## Density of states near the Fermi level and change in volume per atom across point defects in crystals that contain germanium

The table lists density of states near the Fermi level and change in volume per atom for 11 point defects in crystals that contain germanium, calculated at the PBE level with CP2K 2026.2.

```
crystal	crystal structure	defect	DOS within 0.4 eV of the Fermi level (states/eV per atom)	change in volume (%)
Ti2V2Si7Ge	C2	14.3% Cu	0.53	1.026
Ge7Pb	P3m1	In-doped, cell of 32 atoms	0.14	1.277
Ge	diamond	B-doped, cell of 32 atoms	0.11	-3.383
Ge7Sn	Amm2	14.3% As	0.25	3.325
Hf3Ge2	P4/mbm	Al-doped, cell of 30 atoms	0.66	0.292
Ru5Si4Ge	R-3m	25% Al	0.22	0.575
Si3Ge4Sn	R3m	In-doped, cell of 32 atoms	0.08	-0.316
HfTiGe2	Pmma	25% Zr	0.55	0.160
Pt2SiGe	P2_1/m	6.25% Zn	0.31	0.643
NiPt3SiGe3	Pm	8.33% Pd	0.33	0.022
Si3Ge5C2	Cm	10% Sb	0.13	2.564
```

The change in volume per atom ranges from -3.383 % for B-doped Ge to 3.325 % for Ge7Sn with 14.3% As. Change in volume per atom and density of states near the Fermi level show no clear relation in this table.